For 8 crystals of three elements I computed the minimum optical phonon frequency, formation energy and maximum zone-centre phonon frequency without LO shift with PBE in VASP, and the results are collected in the table below.

<table>
<tr><th>crystal</th><th>structure</th><th>min. optical phonon at Γ (cm⁻¹)</th><th>formation energy (eV/atom)</th><th>max. phonon at Γ, no LO shift (cm⁻¹)</th></tr>
<tr><td>WSi3O8</td><td>C2/m</td><td>169</td><td>-2.23</td><td>846.5</td></tr>
<tr><td>CsK3Cl4</td><td>R-3m</td><td>43</td><td>-1.98</td><td>178.8</td></tr>
<tr><td>Sc3C2I</td><td>P-3m1</td><td>65</td><td>-0.74</td><td>563.8</td></tr>
<tr><td>CuAgCl2</td><td>R3m</td><td>22</td><td>-0.42</td><td>236.7</td></tr>
<tr><td>Li2AgBi</td><td>Cmcm</td><td>15</td><td>-0.34</td><td>340.2</td></tr>
<tr><td>MgSiAs2</td><td>I-42d</td><td>76</td><td>-0.31</td><td>376.7</td></tr>
<tr><td>NiAuSi4</td><td>P4/mmm</td><td>45</td><td>-0.02</td><td>330.3</td></tr>
<tr><td>Si8GeC</td><td>Imm2</td><td>75</td><td>0.18</td><td>546.4</td></tr>
</table>

The formation energy does not follow the maximum zone-centre phonon frequency without LO shift in any clear way in this set.